### Volume per atom and density for crystals of space group Pm

The table below gives the volume per atom and density of 10 crystals of space group Pm, which I calculated with PET-MAD-S 1.6 in UPET.

| crystal | volume per atom (Å³) | density (g/cm³) |
|---|---|---|
| AlGaAsP | 21.6 | 3.892 |
| Cd4AsPCl2 | 28.5 | 4.558 |
| Ga2In2SbAsP2 | 25.6 | 5.090 |
| AlGaIn2Sb2As2 | 28.8 | 5.193 |
| Zn7HgSe4S4 | 21.9 | 5.218 |
| SiGe2Sn3N8 | 14.1 | 5.391 |
| Ti2TaNbSi8 | 14.4 | 5.720 |
| TaNbO5 | 13.8 | 6.085 |
| Hf2TiNiSi4 | 15.5 | 7.732 |
| Ni2PdPtSi4 | 13.5 | 8.155 |

At the top end of volume per atom is AlGaIn2Sb2As2 with 28.8 Å³. At the bottom end is Ni2PdPtSi4 with 13.5 Å³. Crystals with a larger volume per atom mostly have a lower density. The tendency does not hold for AlGaIn2Sb2As2 and AlGaAsP. Although AlGaIn2Sb2As2 has the larger volume per atom, 28.8 Å³ compared with 21.6 Å³, its density of 5.193 g/cm³ is higher than the 3.892 g/cm³ of AlGaAsP. Density depends only on the mean atomic mass and the volume per atom. AlGaIn2Sb2As2 has the larger volume per atom, but its atoms average 90.0 u against 50.7 u for AlGaAsP, and that is enough to make AlGaIn2Sb2As2 the denser crystal. Among the 4 entries that contain arsenic, the volume per atom averages 26.1 Å³. The remaining crystals average 15.5 Å³.